Using UPET 0.3.1 with PET-OMAD-S, I obtained the mean nearest-neighbour distance, density and formation energy of 10 crystals that contain cadmium, listed in the table below.

\begin{tabular}{lrrrr}
\hline
crystal & structure & mean nearest-neighbour distance (Å) & density (g/cm³) & formation energy (eV/atom) \\
\hline
Mg2Cd & antifluorite & 2.89 & 3.58 & 0.0445 \\
Be5CdSe6 & P3m1 & 2.25 & 4.71 & -0.7035 \\
Zn2Cd3Se3S2 & Cm & 2.42 & 5.26 & -0.6399 \\
CdSnAsP & I2\_12\_12\_1 & 2.56 & 5.29 & -0.0845 \\
MgCdGe & half-Heusler & 2.76 & 5.35 & -0.1191 \\
CdCu2SnTe4 & Aem2 & 2.60 & 6.07 & -0.1088 \\
Cd6As3P & R-3m & 2.68 & 6.21 & 0.1262 \\
Cd3HgTeSe3 & P3m1 & 2.66 & 6.30 & -0.4337 \\
CdGeN2 & R3m & 1.92 & 6.59 & 0.1989 \\
Cd5Te4Se & C2/m & 2.90 & 7.33 & -0.2983 \\
\hline
\end{tabular}

The formation energy ranges from -0.7035 eV/atom for Be5CdSe6 to 0.1989 eV/atom for CdGeN2. The density and the formation energy do not appear to be related in any clear way here. Some of the crystals considered here exist only on paper, and these calculations do not establish whether they can be made.